**Distance to the site's neighbours, change in volume per atom and maximum gap near the Fermi level for a set of silicon-doped crystals**

All entries are calculated values: the distance to the site's neighbours, change in volume per atom and maximum gap near the Fermi level of 7 silicon-doped crystals, computed with r2SCAN using the unnamed plane-wave code.

```
crystal     crystal structure                      defect  mean distance to neighbours (Å)  change in volume (%)  max. gap near the Fermi level (eV)
GaAlAs2                    Cm  Si-doped, cell of 36 atoms                           2.4046                -0.256                                 1.6
In3AgP2Se2              P-4m2  Si-doped, cell of 32 atoms                           2.5545                 0.282                                 0.4
ScAlN2                     Cm  Si-doped, cell of 36 atoms                           2.0067                -0.526                                 1.3
AlGaInSb2P             C222_1  Si-doped, cell of 24 atoms                           2.6240                 0.560                                 0.4
Y2CN2O2              P6_3/mmc  Si-doped, cell of 42 atoms                           1.5718                 1.792                                 2.4
InCdSbTe                  R3m  Si-doped, cell of 28 atoms                           2.5838                -1.942                                 0.5
NaNO3                    R-3c  Si-doped, cell of 30 atoms                           1.5602                 3.191                                 3.5
```

A larger maximum gap near the Fermi level is, for most entries, accompanied by a smaller distance to the site's neighbours. The trend does not hold for Si-doped GaAlAs2 and Si-doped ScAlN2. Although the maximum gap near the Fermi level of Si-doped GaAlAs2, 1.6 eV, is larger than that of Si-doped ScAlN2, 1.3 eV, the distance to the site's neighbours of Si-doped GaAlAs2 (2.4046 Å) is larger than that of Si-doped ScAlN2 (2.0067 Å). The largest distance to the site's neighbours in the table belongs to Si-doped AlGaInSb2P (2.6240 Å), the smallest distance to the site's neighbours to Si-doped NaNO3 (1.5602 Å).